Computed longitudinal speed of sound and Young's modulus for crystals of space group Cm that contain oxygen

The entries in the table are the longitudinal speed of sound and Young's modulus of 7 crystals of space group Cm that contain oxygen, computed with PET-OMat-S in UPET 0.3.1.

```
crystal     longitudinal speed of sound (km/s)  Young's modulus (GPa)
IrRuW2O10                                 6.47                 224.22
Mg3CdO4                                   6.34                 100.95
Ta3SbN4O4                                 6.23                 193.58
HfVO4                                     5.86                 136.70
TaVP2O10                                  4.93                  81.44
MnZn2Cd3O6                                4.87                  68.62
Sc2FeBiO6                                 4.52                  61.68
```

On the whole, the longitudinal speed of sound is higher where the Young's modulus is higher. An exception is found in Ta3SbN4O4 and Mg3CdO4, where the crystal with the higher Young's modulus, Ta3SbN4O4 (193.58 GPa against 100.95 GPa), has the lower longitudinal speed of sound, 6.23 km/s against 6.34 km/s. The Young's modulus ranges from 61.68 GPa for Sc2FeBiO6 to 224.22 GPa for IrRuW2O10.